For 10 crystals that contain arsenic the table gives transverse speed of sound, Young's modulus, elastic constant C44 and Poisson's ratio. The numbers were calculated with MACE-MPA-0, run in MACE.

```
crystal       structure  transverse speed of sound (km/s)  Young's modulus (GPa)  C44 (GPa)  Poisson's ratio
TiNbAsC          P4/mmm                              3.73                    241      64.54           0.2944
Li6BiAs          P4/mmm                              2.49                     59      44.44           0.1717
CdAs2O6           P-31m                              3.26                    156      39.43           0.3032
In5AsP4           I-4m2                              2.39                     71      36.79           0.3197
CaNbAsO6           P312                              3.29                    122      35.02           0.3020
In3SbAs2          I-4m2                              1.87                     50      27.45           0.3244
Na2TaAsO6           R-3                              3.04                    146      26.33           0.3355
BaZn2AsP           P3m1                              2.35                     75      26.20           0.2862
ScGaInAs3          I4mm                              2.36                     78      22.55           0.2656
Ga4In4Sb3As5       P3m1                              2.10                     60      21.03           0.2961
```

Looking at elastic constant C44, the range runs from 21.03 GPa for Ga4In4Sb3As5 up to 64.54 GPa for TiNbAsC. Crystals with a higher elastic constant C44 tend to have a higher transverse speed of sound as well, though not in every case. Take Li6BiAs and CaNbAsO6: the elastic constant C44 is higher for Li6BiAs (44.44 GPa against 35.02 GPa), but the transverse speed of sound is lower (2.49 km/s against 3.29 km/s). The 4 crystals that contain indium have a mean elastic constant C44 of 26.95 GPa. For the others it is 39.33 GPa. Calculations of this kind cannot show whether each of these crystals can be made, and some of them exist only on paper.